# The mean nearest-neighbour distance, density and band gap of crystals of three elements

Listed below are the mean nearest-neighbour distance, density and band gap of 8 crystals of three elements, as calculated in the unnamed plane-wave code with PBEsol+U.

| crystal | structure | mean nearest-neighbour distance (Å) | density (g/cm³) | band gap (eV) |
|---|---|---|---|---|
| HfSiO4 | F-43m | 1.6760 | 3.25 | 4.905 |
| CaWO4 | I4_1/amd | 1.8733 | 5.36 | 4.401 |
| LiScO2 | R-3m | 1.8512 | 2.83 | 3.777 |
| LiScO2 | P6_3/mmc | 1.8513 | 2.83 | 3.775 |
| HfTiO4 | I4_1/a | 1.8989 | 7.62 | 3.518 |
| CuScO2 | P6_3/mmc | 1.9058 | 4.63 | 3.104 |
| ZrTi3O8 | I-42m | 1.9046 | 4.94 | 2.785 |
| TiWO5 | Amm2 | 1.8770 | 5.70 | 0.000 |

The band gap and the mean nearest-neighbour distance tend to move in opposite directions: crystals with a larger band gap mostly show a smaller mean nearest-neighbour distance. Compared with TiWO5, CuScO2 has the larger band gap (3.104 eV against 0.000 eV) and nevertheless the larger mean nearest-neighbour distance (1.9058 Å against 1.8770 Å), contrary to the tendency. The largest mean nearest-neighbour distance in the table belongs to CuScO2, at 1.9058 Å, while the smallest is that of HfSiO4, at 1.6760 Å.